### Exercise: defect formation energy and maximum shift of a host atom for a set of point defects in crystals that contain silicon

For this exercise we take 18 point defects in crystals that contain silicon and tabulate their defect formation energy and maximum shift of a host atom. Every value was calculated with MACE-MPA-0, using MACE.

<table>
<tr><th>crystal</th><th>crystal structure</th><th>defect</th><th>defect formation energy (eV)</th><th>max. shift of a host atom (Å)</th></tr>
<tr><td>FeCo2Si</td><td>Heusler</td><td>Co vacancy, cell of 31 atoms</td><td>0.97</td><td>0.24</td></tr>
<tr><td>Si14GeC</td><td>P-4m2</td><td>Si vacancy (site 3 of 4), cell of 31 atoms</td><td>2.24</td><td>0.43</td></tr>
<tr><td>Pt2SiGe</td><td>P4mm</td><td>Ge-on-Pt antisite (next to 4 Ge and 2 Si), cell of 32 atoms</td><td>2.37</td><td>0.11</td></tr>
<tr><td>MoSi2</td><td>I4/mmm</td><td>Mo vacancy, cell of 26 atoms</td><td>3.13</td><td>0.03</td></tr>
<tr><td>WSiGe</td><td>I4mm</td><td>Ge-on-W antisite, cell of 27 atoms</td><td>3.07</td><td>0.10</td></tr>
<tr><td>Si3SnO8</td><td>Cmmm</td><td>O interstitial, cell of 25 atoms</td><td>3.03</td><td>0.71</td></tr>
<tr><td>Si2CN4</td><td>Aea2</td><td>N-on-C antisite, cell of 28 atoms</td><td>2.08</td><td>0.09</td></tr>
<tr><td>Si3Ge3Sn</td><td>Imm2</td><td>Ge vacancy (site 3 of 6), cell of 27 atoms</td><td>2.43</td><td>0.79</td></tr>
<tr><td>Si4GeC3</td><td>P-43m</td><td>Si vacancy, cell of 31 atoms</td><td>0.72</td><td>1.71</td></tr>
<tr><td>Si2GeN4</td><td>I-42d</td><td>H interstitial, cell of 29 atoms</td><td>0.24</td><td>0.11</td></tr>
<tr><td>Si</td><td>I4_1/amd</td><td>Si interstitial, +1% biaxial strain in the (001) plane, cell of 33 atoms</td><td>2.87</td><td>0.07</td></tr>
<tr><td>Si3N4</td><td>P6_3/m</td><td>Li interstitial, cell of 29 atoms</td><td>−0.91</td><td>0.06</td></tr>
<tr><td>ZrHfSi2O8</td><td>I-4m2</td><td>O interstitial, cell of 37 atoms</td><td>2.51</td><td>0.72</td></tr>
<tr><td>Si2Ge3Sn</td><td>P3m1</td><td>Si vacancy (site 2 of 2), cell of 23 atoms</td><td>1.72</td><td>0.35</td></tr>
<tr><td>Mg2SiGeO6</td><td>R3</td><td>Ge-on-Mg antisite (site 1 of 2), cell of 40 atoms</td><td>5.21</td><td>0.15</td></tr>
<tr><td>SiGe5</td><td>P6_3mc</td><td>Ge vacancy (site 1 of 5), cell of 35 atoms</td><td>2.07</td><td>0.32</td></tr>
<tr><td>Si2Ge3</td><td>R3m</td><td>Si vacancy (site 3 of 4), cell of 29 atoms</td><td>2.60</td><td>1.90</td></tr>
<tr><td>YScSiO5</td><td>C2</td><td>O vacancy (site 9 of 10), cell of 31 atoms</td><td>6.21</td><td>0.23</td></tr>
</table>

Setting the maximum shift of a host atom against the defect formation energy, we find no consistent pattern in these crystals. No crystal in the table exceeds the defect formation energy of the O vacancy in YScSiO5, which is 6.21 eV, and none falls below that of the Li interstitial in Si3N4, which is −0.91 eV. The defects considered carry no charge, and the energies assume that atoms are exchanged with the pure elements.